For 19 crystals that contain indium, we calculated the density and volume per atom with SevenNet-0, using SevenNet. The results are collected in the following table. No calculation is involved in the mean atomic mass. It is fixed by the formula.

```
crystal	structure	density (g/cm³)	volume per atom (Å³)	mean atomic mass (u)
InAlSb2	P3m1	4.8	33.248	96
CaInAsSe	R3m	3.9	32.919	77
GaInAs2	I-42d	5.2	26.593	84
AlInAs2	R3m	4.6	26.545	73
GaIn2Cu3Se6	P-4m2	5.5	24.463	80
In2Au	R3m	9.8	24.032	142
InAs	rock salt	6.6	23.808	95
In7As2P3N2	Cm	5.4	23.676	77
AlGaIn2P4	Cm	4.0	23.582	56
In2AsN	R3m	6.0	22.183	80
In2Ag3BiO6	C2/m	7.2	16.434	72
AlIn3N4	R3m	6.0	14.689	53
AlIn2N3	Cm	5.9	14.108	50
YInN2	Imm2	6.9	13.970	58
Y3Sc2InN6	Cm	5.7	13.443	46
InCuSnO4	Imma	6.4	13.322	52
In2O3	P-3m1	7.0	13.167	56
ScAlIn2N4	Cmmm	6.4	11.688	45
GaInN2	C2/m	7.6	11.621	53
```

On the whole, a higher mean atomic mass tends to come with a larger volume per atom. InAs and CaInAsSe go against this tendency. With a mean atomic mass of 95 u, InAs is above CaInAsSe (77 u), while the volume per atom of InAs, 23.808 Å³, is smaller than that of CaInAsSe, 32.919 Å³. The tendency also breaks down for In2O3 and AlIn2N3. Although In2O3 has a higher mean atomic mass than AlIn2N3, 56 u versus 50 u, its volume per atom of 13.167 Å³ is smaller than the 14.108 Å³ of AlIn2N3. InAlSb2 and InAs have nearly the same mean atomic mass (96 u and 95 u), but clearly different values of the volume per atom: 33.248 Å³ and 23.808 Å³. The 6 crystals that contain arsenic have a mean volume per atom of 25.954 Å³, while the others average 17.521 Å³.